Below are the band gaps of 12 crystals of space group Fm-3m that contain oxygen. These were computed, not measured. We used LDA as run in SIESTA. The mean atomic mass was not a result of the calculations. It followed from the formula. A calculation of this kind says nothing on whether a crystal can be made. Some of these are known only on paper.

```
crystal,mean atomic mass (u),band gap (eV)
TiSnPb2O6,67.7,2.57
Sr2HfTiO6,49.8,2.48
BaSrTi2O6,41.7,1.78
Rb2NbSbO6,48.2,1.70
Rb2TaNbO6,54.1,1.62
Sr2SiGeO6,37.2,1.25
Rb2NbVO6,41.1,0.57
TaPb2BiO6,90.0,0.52
Ba2SrIrO6,65.0,0.00
SrGe2PbO6,53.6,0.00
WSeO6,44.9,0.00
Ba2ZrTaO6,64.3,0.00
```

The mean band gap was 2.28 eV for the 3 crystals that contain titanium. It was 0.63 eV for all other crystals. We looked for a link between band gap and mean atomic mass. The table showed none that was clear.